### Calculated substitution energy and maximum gap near the Fermi level of point defects in crystals that contain tungsten

For 10 point defects in crystals that contain tungsten, the substitution energy and maximum gap near the Fermi level were calculated with PBEsol, using VASP, and are collected in the table that follows.

| crystal | crystal structure | defect | substitution energy (eV) | max. gap near the Fermi level (eV) |
|---|---|---|---|---|
| MnWO4 | P2/c | Nb-doped, cell of 24 atoms | -1.92 | 0.3 |
| WAsBr | – | Te-doped, sheet, cell of 36 atoms | -0.12 | 0.7 |
| WO3 | P4/nmm | Ta-doped, −1% biaxial strain in the (001) plane, cell of 32 atoms | -0.39 | 0.9 |
| WMoO4 | – | Nb-doped, sheet, cell of 36 atoms | -1.32 | 0.9 |
| WMoSe4 | – | Sb-doped, sheet, cell of 36 atoms | 2.10 | 1.4 |
| WSe2 | – | V-doped, sheet, cell of 36 atoms | -0.24 | 1.5 |
| WSnO4 | P2_13 | Al-doped, cell of 24 atoms | -0.50 | 1.9 |
| WPbO4 | I4_1/a | N-doped, cell of 24 atoms | 4.79 | 2.6 |
| Li2ZrWO6 | R3 | Mo-doped, cell of 40 atoms | 0.95 | 2.8 |
| BaWO4 | I4_1/a | S-doped, cell of 24 atoms | 3.11 | 3.3 |

Among these crystals, S-doped BaWO4 has the largest maximum gap near the Fermi level and Nb-doped MnWO4 the smallest. In most cases, the crystals whose maximum gap near the Fermi level is larger are also those whose substitution energy is higher. Consider, as a counterexample, Al-doped WSnO4 and Te-doped WAsBr. The maximum gap near the Fermi level is 1.9 eV for Al-doped WSnO4 and 0.7 eV for Te-doped WAsBr, whereas the substitution energy is -0.50 eV and -0.12 eV, so the substitution energy of Al-doped WSnO4 is lower despite its larger maximum gap near the Fermi level. The defect energies are for neutral defects, with atoms exchanged with the pure elements.